### Band gaps of crystals that contain lithium

For 13 crystals that contain lithium, the band gaps were calculated with PBEsol in FLEUR MaX-R8.1. The results are listed in the table below. The structures were not relaxed with the method used here but were obtained earlier with HSE06. The mean atomic mass is not a calculated result. It follows directly from the chemical formula.

```
crystal,mean atomic mass (u),band gap (eV)
Li2GeTe3 (Imm2),78.2,0.0
LiAl3Ag2Te6 (P31m),89.1,0.2
Li2SnTe3 (Imm2),85.9,0.4
LiAlTe2 (P3m1),72.3,0.6
LiNbN2 (R-3m),32.0,1.0
Li4BrN (R-3m),20.3,1.7
K5Li3O4 (P-43m),23.4,2.1
Li6NCl3 (P-3m1),16.2,2.1
LiInO2 (R-3m),38.4,2.4
LiGaO2 (R-3m),27.2,2.8
LiScO2 (R-3m),21.0,3.8
Li2O (antifluorite),10.0,4.9
Li2O (Pnma),10.0,5.7
```

The band gap is largest for Li2O (Pnma) (5.7 eV) and smallest for Li2GeTe3 (0.0 eV). With some exceptions, the crystals with larger band gaps are those with lower mean atomic masses. The tendency does not hold for LiInO2 and Li4BrN. The band gap of LiInO2, 2.4 eV, is larger than that of Li4BrN, 1.7 eV, but its mean atomic mass, 38.4 u, is higher than the 20.3 u of Li4BrN.